# Table of volume per atom and density for crystals that contain titanium

The table lists the volume per atom and density of 6 crystals that contain titanium. All values were calculated with vdW-DF2 in VASP 6.6.1.

```
crystal           volume per atom (Å³)  density (g/cm³)
NaTi2O4 (Pnma)                  11.128            3.895
NaTi2O4 (Imm2)                  12.748            3.400
TiSiC2 (P-4m2)                  12.369            3.356
TiVO3 (R3c)                     10.859            4.490
NaTi2O4 (spinel)                12.223            3.546
Ti2CoW (P4/mmm)                 15.470            9.084
```

- No clear link between volume per atom and density appears here.
- To get the density, divide the mean atomic mass by the volume per atom. For mass in u and volume in Å³, the result times 1.6605 is in g/cm³.
- The density ranges from 3.356 g/cm³ for TiSiC2 to 9.084 g/cm³ for Ti2CoW.